The table lists the Poisson's ratio, longitudinal speed of sound, formation energy and elastic constant C13 of 12 crystals that contain antimony, as calculated with PET-OMat-S in UPET.

```
crystal     structure  Poisson's ratio  longitudinal speed of sound (km/s)  formation energy (eV/atom)  C13 (GPa)
AuSn2Sb         P-3m1           0.4191                               2.379                     −0.0270      52.43
Ti3Nb3SnSb         R3           0.3738                               4.872                     −0.3045     111.64
AlInSbN          P3m1           0.3674                               4.156                     −0.0094      40.44
AlIn2Sb2N        P3m1           0.3603                               3.508                      0.0573      32.44
Pt4Bi7Sb           R3           0.3602                               2.882                     −0.2234      60.49
TiCrSb          P-62m           0.3595                               4.462                     −0.1026      81.67
NiAgSb2         P-3m1           0.3430                               3.824                     −0.1236      59.71
FeNi6Sb        P4/mmm           0.3158                               5.480                     −0.0923     144.38
BaPd2Sb2       P4/mmm           0.3073                               3.432                     −0.6909      37.88
Ga3BSbP3         P3m1           0.2934                               5.202                     −0.0192      46.52
AlIn2Sb3        I-4m2           0.2824                               3.648                     −0.1138      31.18
Ga6Sb3As2P       P3m1           0.2456                               4.298                     −0.2041      25.31
```

In this set of crystals, the formation energy does not follow the Poisson's ratio in any recognizable way. Among the crystals listed, 3 contain indium. Their mean formation energy is −0.0220 eV/atom, compared with −0.1986 eV/atom for the rest.